The following table holds calculated mean nearest-neighbour distance and surface energy for 13 films that contain tin. The calculations used PET-OMAD-S and were run in UPET 0.3.1.

| crystal | crystal structure | film | mean nearest-neighbour distance (Å) | surface energy (J/m²) |
|---|---|---|---|---|
| AgAu2Sn(001) | Cmcm | 12.3 Å | 2.887 | 0.572 |
| PbSnS2(11-20) | R-3m | 4.2 Å | 2.628 | 0.224 |
| Cu2AuSn3(110) | C2/m | 8.2 Å | 2.598 | 0.859 |
| CuAu3Sn4(100) | C2/m | 16.1 Å | 2.665 | 0.956 |
| SnPbSe2(11-20) | R-3m | 4.3 Å | 2.755 | 0.244 |
| LaCu2Sn2(100) | P4/nmm | 4.5 Å | 2.670 | 0.875 |
| PdSn4(001) | Ccce | 12.8 Å | 2.697 | 0.759 |
| MgSnSeS(11-20) | R3m | 5.9 Å | 2.557 | 0.453 |
| Cu2AgAuSn2(100) | I4mm | 4.1 Å | 2.565 | 0.882 |
| Li2SnN2(10-11) | P-3m1 | 7.6 Å | 2.100 | 0.798 |
| Sn2SbBr(11-20) | P-6m2 | 4.3 Å | 2.890 | 0.319 |
| InSn(010) | C2/m | 8.4 Å | 3.154 | 0.481 |
| SnPbSeS(11-20) | P3m1 | 4.1 Å | 2.658 | 0.227 |

The surface energy ranges from 0.224 J/m² for PbSnS2(11-20) to 0.956 J/m² for CuAu3Sn4(100). Knowing the mean nearest-neighbour distance of a crystal here says little about its surface energy.

Taking the 3 crystals that contain lead as a group, their mean surface energy is 0.232 J/m², against 0.695 J/m² for all others. Although the mean nearest-neighbour distance of Cu2AuSn3(110) (2.598 Å) is close to that of MgSnSeS(11-20) (2.557 Å), their surface energies differ clearly, at 0.859 J/m² and 0.453 J/m².